Computed density, Debye temperature and band gap for crystals of three elements

We calculated the density, Debye temperature and band gap of 12 crystals of three elements. The calculations used r2SCAN and were run in VASP 6.6.1.

| crystal | density (g/cm³) | elastic Debye temperature (K) | band gap (eV) |
|---|---|---|---|
| Sr4H3F5 (P-43m) | 3.80 | 386 | 5.13 |
| Sc3InC (Pm-3m) | 4.61 | 539 | 0.00 |
| Ti4C3N (Pm-3m) | 5.02 | 984 | 0.00 |
| In3SbP2 (P3m1) | 5.09 | 256 | 0.00 |
| Y2AlN3 (Immm) | 5.37 | 609 | 1.07 |
| NbInO4 (P2/c) | 6.20 | 483 | 3.75 |
| SnSiO3 (cubic perovskite) | 6.50 | 692 | 1.62 |
| Cd2SnO4 (Pbam) | 7.57 | 381 | 1.07 |
| SrPbO3 (Imma) | 7.63 | 340 | 0.64 |
| Hg3PbTe4 (Pm-3m) | 9.12 | 144 | 0.00 |
| Th2AsP (P4/mmm) | 10.09 | 225 | 0.00 |
| Pt4Se3S (Pm-3m) | 12.41 | 230 | 0.00 |

At the top of the range in Debye temperature is Ti4C3N, with 984 K. At the bottom is Hg3PbTe4, with 144 K. The density and the Debye temperature tend to move in opposite directions. A higher density usually comes with a lower Debye temperature.

SnSiO3 and Sr4H3F5 go against this. SnSiO3 has a higher density (6.50 g/cm³ against 3.80 g/cm³), yet its Debye temperature is higher (692 K against 386 K). Ti4C3N and In3SbP2 have nearly the same density, 5.02 g/cm³ and 5.09 g/cm³. Their Debye temperatures differ clearly, with 984 K against 256 K.